Computed formation energy and mean nearest-neighbour distance for crystals of three elements

The table lists the formation energy and mean nearest-neighbour distance of 15 crystals of three elements, as calculated with PET-OMat-S in UPET. The mean atomic mass is derived from the chemical formula rather than from the calculations.

```
crystal,structure,mean atomic mass (u),formation energy (eV/atom),mean nearest-neighbour distance (Å)
KFeS2,C2/c,39.77,-0.7848,2.4407
Co8Si3Ge,Pm,52.36,-0.3789,2.3189
Al2CuPt,P4mm,78.15,-0.3722,2.5992
YZn2Si2,P-3m1,55.17,-0.2999,2.5580
CaAg3Pt2,P6/mmm,125.64,-0.3112,2.8271
V2Zn5Pt,C222,77.98,-0.0753,2.6667
Zr2HfN3,I4/mmm,67.16,-1.8182,2.2542
Sn5TeSe4,C2/m,103.70,-0.4062,3.0240
Al2CdS4,spinel,42.09,-0.9599,2.4579
PdPt3Si4,P-1,100.50,-0.6375,2.4358
MgHf11Si8,P4/m,110.62,-0.7444,2.6157
Co5Ag6Ir,P3m1,94.51,0.3056,2.6204
SiGeC,P3m1,37.58,0.3664,2.0269
Cd4HgS5,R3m,81.05,-0.5414,2.5723
Ni4HgGe,P-6m2,84.67,0.0547,2.4445
```

The mean nearest-neighbour distance ranges from 2.0269 Å for SiGeC to 3.0240 Å for Sn5TeSe4. Crystals with a larger mean nearest-neighbour distance mostly have a higher mean atomic mass as well. Not all crystals follow this pattern. For V2Zn5Pt, the mean nearest-neighbour distance is 2.6667 Å and thus larger than the 2.4358 Å of PdPt3Si4, while the mean atomic mass of V2Zn5Pt (77.98 u) is lower than that of PdPt3Si4 (100.50 u).